Crystals that contain silicon and their calculated band gaps

For this part of the work we calculated the band gaps of 12 crystals that contain silicon, using HSE03 as implemented in VASP, and the results are collected in the table below. We took the crystal structures as relaxed earlier with PBEsol. Unlike the other columns, the mean atomic mass was not calculated but taken from the formula of each crystal.

| crystal | band gap (eV) | mean atomic mass (u) |
|---|---|---|
| ZrSi4GeO12 (C222) | 6.2 | 26.0 |
| Si3N4 (P6_3/m) | 5.5 | 20.0 |
| ZnSiO3 (Pnma) | 5.5 | 28.3 |
| SnSiO4 (Cmmm) | 3.7 | 35.1 |
| TiSiN2O (Cc) | 3.5 | 24.0 |
| Zr3Si3N8 (P-6) | 3.0 | 33.6 |
| Si5SnC6 (P3m1) | 1.3 | 27.6 |
| ZrPdSi (half-Heusler) | 0.9 | 75.2 |
| Si3Ge2Sn (P3m1) | 0.5 | 58.0 |
| MoSi2 (P6_222) | 0.4 | 50.7 |
| TiPtSi (Pnma) | 0.0 | 90.3 |
| Zr2SiGeTe8 (Pmmm) | 0.0 | 108.7 |

Taking the mean band gap separately, we obtain 4.7 eV for the 4 crystals that contain oxygen and 1.4 eV for all others. In most cases, the crystals whose band gap is larger are those whose mean atomic mass is lower. The comparison between SnSiO4 and Si5SnC6 runs the other way. Although the band gap of SnSiO4 is larger, at 3.7 eV against 1.3 eV, its mean atomic mass is higher, at 35.1 u against 27.6 u.